Screening of crystals that contain silicon: densities of states near the Fermi level

Listed below are the densities of states near the Fermi level of 14 crystals that contain silicon, as obtained from calculations at the PBE level with GPAW 26.7.0. Structural relaxation was carried out beforehand with a different method, PBEsol. The column for mean atomic mass is derived from the chemical formulae rather than from the calculations.

```
crystal               DOS within 0.2 eV of the Fermi level (states/eV per atom)  mean atomic mass (u)
Ni3PdSiGe3 (Pm)                                                            0.28                  66.1
TaSi3C4 (P3m1)                                                             0.35                  39.2
VRuSi (half-Heusler)                                                       1.51                  60.0
CoNiSiGe (Pm)                                                              0.36                  54.6
Zr2HfTaSi4 (Pmmm)                                                          0.49                  81.8
Ru4SiGe (P-6m2)                                                            1.44                  84.2
LaRe2SiC (Cmcm)                                                            0.48                 110.3
Hf2SiSn (P2_1/m)                                                           0.38                 125.9
NiPtSi4 (R-3m)                                                             0.32                  61.0
Ni4Si3Ge (R3)                                                              0.34                  49.0
Ta2NbSi6 (C222)                                                            0.37                  69.3
HfTaMoSi6 (P2)                                                             0.28                  69.3
VSi2 (P6_222)                                                              0.58                  35.7
NiPt3Si3Ge (Pm)                                                            0.28                 100.1
```

No consistent tendency in the mean atomic mass can be read from the density of states near the Fermi level for this set of crystals.